# Table of electron affinity, minimum direct gap and mean nearest-neighbour distance for films with (11-20) faces that contain arsenic

For 11 films with (11-20) faces that contain arsenic we computed the electron affinity, minimum direct gap and mean nearest-neighbour distance at the PBEsol level in VASP 6.6.1. The results are given in the following table.

<table>
<tr><th>crystal</th><th>crystal structure</th><th>film</th><th>electron affinity (eV)</th><th>minimum direct gap (eV)</th><th>mean nearest-neighbour distance (Å)</th></tr>
<tr><td>In3SbAs2(11-20)</td><td>P3m1</td><td>4.4 Å</td><td>3.68</td><td>1.547</td><td>2.6280</td></tr>
<tr><td>Ga2AsP(11-20)</td><td>P3m1</td><td>9.8 Å</td><td>3.93</td><td>1.497</td><td>2.3653</td></tr>
<tr><td>AlInSbAs(11-20)</td><td>P3m1</td><td>13.0 Å</td><td>4.15</td><td>0.769</td><td>2.5456</td></tr>
<tr><td>AlGa3As2P2(11-20)</td><td>R3m</td><td>7.9 Å</td><td>4.22</td><td>1.485</td><td>2.3709</td></tr>
<tr><td>B5SbAs4(11-20)</td><td>R3m</td><td>3.4 Å</td><td>4.23</td><td>1.369</td><td>1.9955</td></tr>
<tr><td>MgSiAs2(11-20)</td><td>P3m1</td><td>10.1 Å</td><td>4.31</td><td>0.414</td><td>2.3643</td></tr>
<tr><td>BiAs(11-20)</td><td>R3m</td><td>16.7 Å</td><td>4.47</td><td>0.422</td><td>2.7750</td></tr>
<tr><td>Al2AsP(11-20)</td><td>R3m</td><td>11.8 Å</td><td>4.51</td><td>1.414</td><td>2.3721</td></tr>
<tr><td>Cd2Si2AsP3(11-20)</td><td>–</td><td>8 Å, As at the surface</td><td>4.56</td><td>0.672</td><td>2.2983</td></tr>
<tr><td>Ga4InSbAs4(11-20)</td><td>R3m</td><td>6.2 Å</td><td>4.75</td><td>0.369</td><td>2.4854</td></tr>
<tr><td>Ga5As3P2(11-20)</td><td>R3m</td><td>5.9 Å</td><td>4.95</td><td>0.468</td><td>2.3898</td></tr>
</table>

- As a rule of thumb for this table, the larger the electron affinity, the smaller the minimum direct gap, although the trend is not strict.
- For Cd2Si2AsP3(11-20) against MgSiAs2(11-20) it works the other way: the larger electron affinity belongs to Cd2Si2AsP3(11-20) (4.56 eV against 4.31 eV), but the minimum direct gap of Cd2Si2AsP3(11-20) is larger (0.672 eV against 0.414 eV).
- Al2AsP(11-20) and Cd2Si2AsP3(11-20) have nearly the same electron affinity (4.51 eV and 4.56 eV), but clearly different minimum direct gaps: 1.414 eV for Al2AsP(11-20) and 0.672 eV for Cd2Si2AsP3(11-20).
- For the minimum direct gap, the range runs from 0.369 eV for Ga4InSbAs4(11-20) up to 1.547 eV for In3SbAs2(11-20).